Electronic permittivity and effective electron mass calculated for crystals of three elements

Here the electronic permittivity and effective electron mass of 10 crystals of three elements are shown. Each value was calculated in VASP 6.6.1, with PBE as the method.

| crystal | structure | electronic relative permittivity | electron mass (mₑ) |
|---|---|---|---|
| Zn4SeS3 | R3m | 6.3 | 0.15 |
| AlBiO3 | R3c | 6.0 | 0.42 |
| LiTaO3 | P4/mbm | 5.4 | 0.45 |
| BSbO4 | P3_121 | 3.9 | 0.49 |
| CaMgC4 | Cm | 4.2 | 0.52 |
| ScAlN2 | P-4m2 | 5.9 | 0.63 |
| ZrHfO4 | P-4m2 | 5.3 | 0.89 |
| LiRhO2 | R-3m | 7.4 | 1.11 |
| HfTiO4 | P2_1/m | 5.2 | 1.47 |
| TiSiO4 | Pnc2 | 5.7 | 2.31 |

The electronic permittivity ranges from 3.9 for BSbO4 to 7.4 for LiRhO2. The electronic permittivity does not follow the effective electron mass in any clear way for the crystals listed here.